Crystals of four elements: formation energy, minimum optical phonon frequency and maximum zone-centre phonon frequency without LO shift

UPET 0.3.1 was used with PET-OMat-S for all entries. The table holds formation energy, minimum optical phonon frequency and maximum zone-centre phonon frequency without LO shift. It covers 13 crystals of four elements.

| crystal | structure | formation energy (eV/atom) | min. optical phonon at Γ (cm⁻¹) | max. phonon at Γ, no LO shift (cm⁻¹) |
|---|---|---|---|---|
| Cu5AgPtRu | Pmm2 | 0.10 | 18.68 | 235.5 |
| Sc2Ge2Te3S2 | Cm | -0.79 | -119.48 | 264.5 |
| TiSiSnC | Pmm2 | 0.42 | 30.64 | 797.3 |
| TiAlAgRu | I-4m2 | -0.28 | 96.86 | 305.2 |
| Zr3Ru2WSi3 | Amm2 | -0.81 | 125.87 | 395.2 |
| TaNbVC3 | P3m1 | -0.52 | 104.72 | 633.1 |
| Na2PH2Cl | Pm | -0.67 | -2175.55 | 2168.6 |
| CoNi4Pt3Si8 | Pm | -0.54 | 77.18 | 457.1 |
| ScAlIn2N4 | I-4m2 | -0.54 | -206.34 | 543.1 |
| LaCoNiGe2 | I-4m2 | -0.62 | 97.15 | 246.4 |
| Mg3PbSe2S2 | Cmmm | -1.04 | -52.79 | 277.8 |
| NaCuH2S2 | Pccm | -0.38 | -70.49 | 2488.6 |
| Cd6Te3Se2S | C2/m | -0.36 | -39.75 | 158.9 |

The top value of the formation energy belongs to TiSiSnC: 0.42 eV/atom. The bottom value belongs to Mg3PbSe2S2: -1.04 eV/atom. Sort the crystals by minimum optical phonon frequency. The formation energy then shows no clear order. Look at the negative entries in this table. A negative frequency here stands for an imaginary one. An imaginary frequency means the structure is not stable in this form.